# Shear modulus and transverse speed of sound of crystals of space group Pmm2

This memo covers 12 crystals of space group Pmm2. For each one the table gives the shear modulus and transverse speed of sound, calculated with EAM in LAMMPS.

```
crystal      shear modulus (GPa)  transverse speed of sound (km/s)
Fe2NiPt                     44.8                               1.9
TiCu6W                      37.3                               2.0
CoAg3                       40.0                               2.0
Co2Ni3Pd2Pt                 57.8                               2.2
Fe8Co4Ni3Pd                 43.4                               2.2
Co2Ni6Pd3Pt                 56.7                               2.3
Fe3Co4Pd4Pt                 56.4                               2.3
FeCoNiPd                    50.2                               2.3
CoNi2Pd                     53.2                               2.3
Co6NiPt                     63.0                               2.4
Co6NiPd                     60.0                               2.5
FeCoNi2                     63.6                               2.7
```

The shear modulus ranges from 37.3 GPa for TiCu6W to 63.6 GPa for FeCoNi2. Sorting the table by shear modulus puts most crystals in a similar order by transverse speed of sound, so a higher shear modulus usually means a higher transverse speed of sound. Not every crystal fits. Compared with FeCoNiPd, Co2Ni3Pd2Pt has a higher shear modulus (57.8 GPa versus 50.2 GPa) but a lower transverse speed of sound (2.2 km/s versus 2.3 km/s). I split the table into the 9 crystals that contain nickel and the remainder. The mean shear modulus is 54.7 GPa in the first group and 44.6 GPa in the second.